The table lists the maximum atomic spin moment and defect formation energy of 14 point defects in crystals that contain hafnium, calculated with PBEsol in Quantum ESPRESSO 7.5.

```
crystal    crystal structure                                                                       defect  max. spin moment of an atom (μB)  defect formation energy (eV)
HfCoSi                  Imm2  Co interstitial, −0.75% biaxial strain in the (110) plane, cell of 25 atoms                             0.001                        -1.957
HfZnCu2S4                I-4                                          Zn-on-Hf antisite, cell of 32 atoms                             0.002                         2.838
HfTi2VO8                Cmmm                                                 Ti vacancy, cell of 23 atoms                             0.004                        10.804
HfSO                   P2_13                                                 Hf vacancy, cell of 23 atoms                             0.016                        12.079
Hf3Ge3N8                  R3                                             N interstitial, cell of 29 atoms                             0.187                         1.431
RbHf2GaO6             P4/mmm                                          Ga-on-Hf antisite, cell of 30 atoms                             0.227                         6.741
Ca6HfO8                Fm-3m                                                 Ca vacancy, cell of 29 atoms                             0.259                         8.858
Y2HfTiO7                  Cm                                            Li interstitial, cell of 34 atoms                             0.417                         0.278
ZrHfO4                I4_1md                                                 Hf vacancy, cell of 23 atoms                             0.448                        16.130
HfTiO4              P2_12_12                                                 Ti vacancy, cell of 23 atoms                             0.576                        15.868
Zr2HfSiO8                I-4                                   Zr vacancy (4-fold site), cell of 23 atoms                             0.585                        16.474
HfO2                P4_2/mnm                                                 Hf vacancy, cell of 23 atoms                             0.615                        17.687
ZrHf3O8                 P2/m                                   Hf vacancy (site 1 of 2), cell of 23 atoms                             0.633                        17.760
ZrHfSi2O8              I-4m2                                   Si vacancy (site 2 of 2), cell of 35 atoms                             0.782                        15.395
```

The defect formation energy and the maximum atomic spin moment tend to rise together. Where the defect formation energy is higher, the maximum atomic spin moment is mostly larger. The tendency does not hold for the Ti vacancy in HfTi2VO8 and the Li interstitial in Y2HfTiO7. Although the Ti vacancy in HfTi2VO8 has the higher defect formation energy, 10.804 eV against 0.278 eV, its maximum atomic spin moment of 0.004 μB is smaller than the 0.417 μB of the Li interstitial in Y2HfTiO7.

The comparison of the Zr vacancy in Zr2HfSiO8 with the Si vacancy in ZrHfSi2O8 gives another exception. The values of defect formation energy are 16.474 eV for the Zr vacancy in Zr2HfSiO8 and 15.395 eV for the Si vacancy in ZrHfSi2O8, and those of maximum atomic spin moment are 0.585 μB and 0.782 μB. The defect formation energy of the Zr vacancy in Zr2HfSiO8 is thus higher, while its maximum atomic spin moment is smaller. The maximum atomic spin moment ranges from 0.001 μB for the Co interstitial in HfCoSi to 0.782 μB for the Si vacancy in ZrHfSi2O8. The energies given are for neutral defects. Atoms added or removed are exchanged with the pure elements.